Calculated band gaps of crystals of space group Immm that contain oxygen

We calculated the band gaps of 9 crystals of space group Immm that contain oxygen with PW91, using FLEUR. The results are collected in the table. We took the crystal structures from an earlier relaxation with PBEsol. The mean atomic mass in the table is not a result of the calculations. It follows directly from the formula.

<table>
<tr><th>crystal</th><th>mean atomic mass (u)</th><th>band gap (eV)</th></tr>
<tr><td>Si3GeO8</td><td>23.7</td><td>3.9</td></tr>
<tr><td>Mg2CuO3</td><td>26.7</td><td>0.0</td></tr>
<tr><td>Li2PdO2</td><td>30.5</td><td>1.3</td></tr>
<tr><td>SiGe3O8</td><td>31.2</td><td>2.3</td></tr>
<tr><td>TiGe3O8</td><td>32.8</td><td>1.7</td></tr>
<tr><td>Ge3SnO8</td><td>38.7</td><td>1.2</td></tr>
<tr><td>Zr2NbO6</td><td>41.3</td><td>0.0</td></tr>
<tr><td>Hf2TiSnO8</td><td>54.3</td><td>2.0</td></tr>
<tr><td>LuTa2AlO8</td><td>57.7</td><td>2.6</td></tr>
</table>

We see no clear connection between the band gap and the mean atomic mass of these crystals. If we separate the 4 crystals that contain germanium from the rest, their mean band gap is 2.3 eV, against 1.2 eV for the rest.

A band gap from PW91 is usually an underestimate of the measured one.